In this experiment 8 crystals of three elements were calculated with PBEsol in GPAW 26.7.0, and their maximum atomic spin moment and band gap are set out below. No relaxation was performed at this stage. The structures had already been relaxed with r2SCAN. The column of mean atomic mass derives from the formula alone, not from the calculations.

<table>
<tr><th>crystal</th><th>mean atomic mass (u)</th><th>max. spin moment of an atom (μB)</th><th>band gap (eV)</th></tr>
<tr><td>TiCuMo (half-Heusler)</td><td>69.1</td><td>1.1</td><td>0.0</td></tr>
<tr><td>Be3CoO4 (I-42m)</td><td>18.7</td><td>2.4</td><td>0.7</td></tr>
<tr><td>Zn3CoF8 (C2/m)</td><td>33.9</td><td>2.6</td><td>0.5</td></tr>
<tr><td>Fe2Co3Ge (P-3m1)</td><td>60.2</td><td>2.7</td><td>0.0</td></tr>
<tr><td>CsFeS2 (Immm)</td><td>63.2</td><td>2.8</td><td>0.7</td></tr>
<tr><td>InFeO3 (R3c)</td><td>43.7</td><td>3.8</td><td>0.0</td></tr>
<tr><td>RbFeF4 (P4/mmm)</td><td>36.2</td><td>4.0</td><td>1.0</td></tr>
<tr><td>MnBeSe2 (P-4m2)</td><td>55.5</td><td>4.2</td><td>0.4</td></tr>
</table>

MnBeSe2 shows the largest maximum atomic spin moment in the table (4.2 μB), TiCuMo the smallest (1.1 μB). Between band gap and maximum atomic spin moment the table reveals no consistent trend.